Table of lattice parameter a and formation energy for crystals of space group P-4m2

The values in the table are computed ones: the lattice parameter a and formation energy of 6 crystals of space group P-4m2, from PBEsol+D3(BJ) runs in SIESTA. The mean atomic mass in the table is not a result of the calculations but follows directly from the formula.

<table>
<tr><th>crystal</th><th>a (Å)</th><th>formation energy (eV/atom)</th><th>mean atomic mass (u)</th></tr>
<tr><td>HgCdSe2</td><td>4.279</td><td>−0.2811</td><td>117.7</td></tr>
<tr><td>ZnHgSe2</td><td>4.107</td><td>−0.3167</td><td>106.0</td></tr>
<tr><td>SiSn3</td><td>4.402</td><td>0.0997</td><td>96.1</td></tr>
<tr><td>AlInSbAs</td><td>4.301</td><td>−0.1077</td><td>84.6</td></tr>
<tr><td>AlInSbP</td><td>4.222</td><td>−0.1037</td><td>73.6</td></tr>
<tr><td>CdZnS2</td><td>3.909</td><td>−0.7536</td><td>60.5</td></tr>
</table>

If you compare two crystals from the table, the one with the larger lattice parameter a usually also has the higher formation energy. An example that breaks the trend is HgCdSe2, which has a larger lattice parameter a than AlInSbP (4.279 Å and 4.222 Å) but a formation energy that is lower (−0.2811 eV/atom and −0.1037 eV/atom).